The table below gives the surface energy, maximum atomic spin moment and density of states near the Fermi level for 11 films with (111) faces, all of them calculated with PBEsol in FLEUR.

```
crystal,crystal structure,film,surface energy (J/m²),max. spin moment of an atom (μB),DOS within 0.2 eV of the Fermi level (states/eV per atom)
AlNi3(111),Cu3Au type,8.1 Å,2.21,0.27,1.034
Fe(111),bcc,12.1 Å,3.29,2.72,1.216
Fe3Pd(111),Cu3Au type,6.4 Å,2.20,2.81,1.300
Co(111),fcc,8.0 Å,2.46,1.74,0.764
MnNi3(111),Cu3Au type,6.1 Å,2.46,3.44,1.348
GdPd3(111),Cu3Au type,4.7 Å,1.47,6.94,0.482
Fe3Ge(111),Cu3Au type,8.3 Å,1.87,2.30,0.668
Co3Pt(111),Cu3Au type,8.3 Å,2.22,1.85,1.072
FeNi3(111),Cu3Au type,4.0 Å,2.38,2.86,1.161
TiCo3(111),Cu3Au type,6.1 Å,2.65,1.28,1.106
Ni(111),fcc,6.0 Å,2.32,0.73,1.900
```

At 6.94 μB, the maximum atomic spin moment of GdPd3(111) is the largest in the table. The smallest maximum atomic spin moment, 0.27 μB, belongs to AlNi3(111). In this table I find no clear relation between the maximum atomic spin moment and the surface energy.